## Net spin moment per atom and work function of films that contain cobalt

The table lists net spin moment per atom and work function for 13 films that contain cobalt. All values were calculated at the revPBE level with SIESTA 5.4.2. We did not relax the structures again here. They had already been relaxed with PBE.

```
crystal	crystal structure	film	net moment per atom (μB)	work function (eV)
ZnCo(10-10)	P6/mmm	7.1 Å	0.7	4.2
Fe2CoNi(110)	P4/mmm	8.2 Å	2.0	4.4
Fe5Co6Ni9(111)	–	10 Å, Co at the surface	1.5	4.6
CoRh(11-20)	WC type	8.0 Å	1.4	3.9
HfCo2Ni2As2(001)	–	8 Å, Co at the surface	0.4	4.3
CrFeCoSi(110)	F-43m	4.0 Å	1.6	4.4
FeCo(110)	CsCl type	8.0 Å	2.3	4.4
CoAg(11-20)	R-3m	8.1 Å	0.9	3.7
Co3W(111)	Cu3Au type	8.3 Å	0.3	4.7
HfGa2Co3(110)	–	12 Å, Hf at the surface	0.0	3.6
Fe7Co2C3(100)	–	8 Å, Co at the surface	1.5	3.7
Mn3CoB4(001)	–	8 Å, Co at the surface	0.8	4.6
CaCo2P2(100)	I4/mmm	3.9 Å	0.0	4.2
```

Sorting by net spin moment per atom does not bring any clear order into the work function. Averaged over the 5 crystals that contain iron, the net spin moment per atom is 1.8 μB. For the rest it is 0.6 μB.